**Crystals that contain germanium and their volume per atom, Young's modulus and Debye temperature**

Here are 15 crystals that contain germanium, and for each one we've got the volume per atom, Young's modulus and Debye temperature, computed with PET-MAD-S 1.6 using UPET 0.3.1.

| crystal | structure | volume per atom (Å³) | Young's modulus (GPa) | elastic Debye temperature (K) |
|---|---|---|---|---|
| Si9GePb2C12 | P3m1 | 11.65 | 350.46 | 764.38 |
| MgGeO3 | R-3c | 10.87 | 165.93 | 577.94 |
| WMoSi2Ge2 | P4mm | 14.15 | 364.49 | 551.52 |
| MoGeC2 | R3m | 12.46 | 223.59 | 525.75 |
| Ta2Si3Ge | P4mm | 14.70 | 302.34 | 486.43 |
| Hf3Ge3N8 | Imm2 | 11.81 | 236.94 | 474.89 |
| SiGe | wurtzite | 21.41 | 122.13 | 421.43 |
| Pd3PtSi3Ge | Pm | 15.20 | 170.68 | 358.65 |
| Ti4PdPt3Ge4 | P-43m | 17.47 | 162.96 | 331.86 |
| Si8GeSn6C | Cm | 23.76 | 87.37 | 318.69 |
| Si3Ge2Sn3 | Cm | 26.19 | 77.39 | 285.44 |
| Sr3GeSe4 | Pm-3m | 29.10 | 76.04 | 275.98 |
| Si4GeSn5 | R3m | 27.48 | 68.29 | 260.86 |
| K2Ge2SbP | P3m1 | 28.57 | 47.14 | 245.39 |
| TlGeI3 | Cmcm | 37.28 | 24.73 | 127.32 |

Of all the crystals listed, TlGeI3 comes out with the largest volume per atom, 37.28 Å³, while MgGeO3 has the smallest, 10.87 Å³. Volume per atom and Debye temperature mostly pull in opposite directions in this table. One exception is WMoSi2Ge2 against Hf3Ge3N8: WMoSi2Ge2 has the larger volume per atom (14.15 Å³ versus 11.81 Å³), but its Debye temperature is higher, 551.52 K versus 474.89 K. Si9GePb2C12 and Hf3Ge3N8 show that matching volume per atom doesn't mean matching Debye temperature: 11.65 Å³ and 11.81 Å³ for volume per atom, but 764.38 K and 474.89 K for Debye temperature.